The table lists maximum zone-centre phonon frequency without LO shift and Fermi velocity for 8 crystals that contain molybdenum, calculated at the vdW-DF-cx level with SIESTA 5.4.2. Unlike the other columns, the mean atomic mass follows directly from the formula.

```
crystal           max. phonon at Γ, no LO shift (cm⁻¹)  mean Fermi velocity (×10⁵ m/s)  mean atomic mass (u)
MoP (WC type)                                    411.4                           6.233                  63.5
HfMoN2 (P-6m2)                                   561.6                           2.711                  75.6
WMoN2 (Pmm2)                                     588.2                           5.524                  77.0
CoMo2 (Fmmm)                                     267.4                           4.863                  83.6
NbMo2 (Fmmm)                                     239.9                           8.041                  94.9
ReMo2 (Fmmm)                                     243.6                           6.518                 126.0
TaMo (CsCl type)                                 226.2                           8.185                 138.4
WMo (Cmme)                                       259.9                           7.373                 139.9
```

The Fermi velocities span 2.711 ×10⁵ m/s (HfMoN2) to 8.185 ×10⁵ m/s (TaMo). Crystals with a higher Fermi velocity mostly have a lower maximum zone-centre phonon frequency without LO shift, though not without exception. MoP and CoMo2 go against this tendency: MoP has the higher Fermi velocity (6.233 ×10⁵ m/s against 4.863 ×10⁵ m/s), yet its maximum zone-centre phonon frequency without LO shift is higher (411.4 cm⁻¹ against 267.4 cm⁻¹).